## Minimum direct gap and effective electron mass of crystals of space group R32: Calculated Values

For 6 crystals of space group R32, the minimum direct gap and effective electron mass were calculated with AM05 using Quantum ESPRESSO, and the table gives the results. The crystal structures were relaxed beforehand with PBEsol.

| crystal | minimum direct gap (eV) | electron mass (mₑ) |
|---|---|---|
| YAl2InO6 | 2.3 | 0.35 |
| YAl2GaO6 | 2.7 | 0.36 |
| RbBe2BO3F2 | 6.3 | 0.55 |
| CsBe2BO3F2 | 6.3 | 0.51 |
| KBe2BO3F2 | 6.4 | 0.59 |
| LiBe2BO3F2 | 6.4 | 0.66 |

CsBe2BO3F2 and LiBe2BO3F2 have nearly the same minimum direct gap, 6.3 eV and 6.4 eV, but clearly different effective electron masses: 0.51 mₑ and 0.66 mₑ. Where the minimum direct gap is larger, the effective electron mass is usually larger too. Such calculations leave open whether all of these crystals can be made. A few exist only on paper.